Calculations with r2SCAN, carried out in VASP, give the ionisation energy, band gap, mean nearest-neighbour distance and surface energy of the 15 films that contain mercury listed below.

| crystal | crystal structure | film | ionisation energy (eV) | band gap (eV) | mean nearest-neighbour distance (Å) | surface energy (J/m²) |
|---|---|---|---|---|---|---|
| Cd5HgS6(010) | Cm | 18.9 Å | 6.088 | 1.480 | 2.52 | 0.450 |
| CdHgS2(11-20) | R3m | 6.2 Å | 5.925 | 1.615 | 2.49 | 0.378 |
| K4HgP2(11-20) | R-3m | 14.0 Å | 2.787 | 0.809 | 2.86 | 0.333 |
| ZnHgSeS(11-20) | P3m1 | 6.1 Å | 6.102 | 1.992 | 2.36 | 0.287 |
| Mg3HgSe2S2(11-20) | P3m1 | 4.1 Å | 6.308 | 2.964 | 2.50 | 0.277 |
| ZnHgTeSe(11-20) | R3m | 6.5 Å | 5.534 | 1.290 | 2.51 | 0.270 |
| Zn4HgTe5(11-20) | R3m | 4.4 Å | 5.547 | 2.258 | 2.59 | 0.214 |
| ZnHgTeS(11-20) | P3m1 | 4.3 Å | 5.966 | 2.373 | 2.38 | 0.180 |
| CdHgTeS(11-20) | R3m | 4.4 Å | 5.668 | 2.048 | 2.56 | 0.178 |
| HgSe(110) | zinc blende | 13.0 Å | 5.500 | 0.517 | 2.61 | 0.173 |
| HgCdTe2(11-20) | P3m1 | 9.2 Å | 5.455 | 1.463 | 2.79 | 0.171 |
| ZnHg2Te3(010) | Imm2 | 20.6 Å | 5.158 | 0.665 | 2.71 | 0.159 |
| ZnHg4Te5(11-20) | R3m | 9.1 Å | 5.211 | 1.111 | 2.73 | 0.144 |
| Hg5TeSe4(100) | I-4m2 | 4.4 Å | 5.387 | 1.228 | 2.62 | 0.143 |
| HgTe(10-10) | wurtzite | 8.0 Å | 5.109 | 0.956 | 2.77 | 0.112 |

The ionisation energy spans from 2.787 eV for K4HgP2(11-20) up to 6.308 eV for Mg3HgSe2S2(11-20). In most cases, a crystal with a larger mean nearest-neighbour distance has a lower ionisation energy. HgCdTe2(11-20) and ZnHg2Te3(010) run against this tendency: the mean nearest-neighbour distance of HgCdTe2(11-20) is larger (2.79 Å against 2.71 Å), yet its ionisation energy is higher (5.455 eV against 5.158 eV). In the comparison of Cd5HgS6(010) with CdHgS2(11-20), the tendency is broken once more. Here Cd5HgS6(010) has the larger mean nearest-neighbour distance of the two, at 2.52 Å against 2.49 Å, whereas its ionisation energy of 6.088 eV is higher than the 5.925 eV of CdHgS2(11-20). Averaged over the 6 crystals that contain sulfur, the ionisation energy is 6.010 eV. For the remaining crystals the mean is 5.076 eV.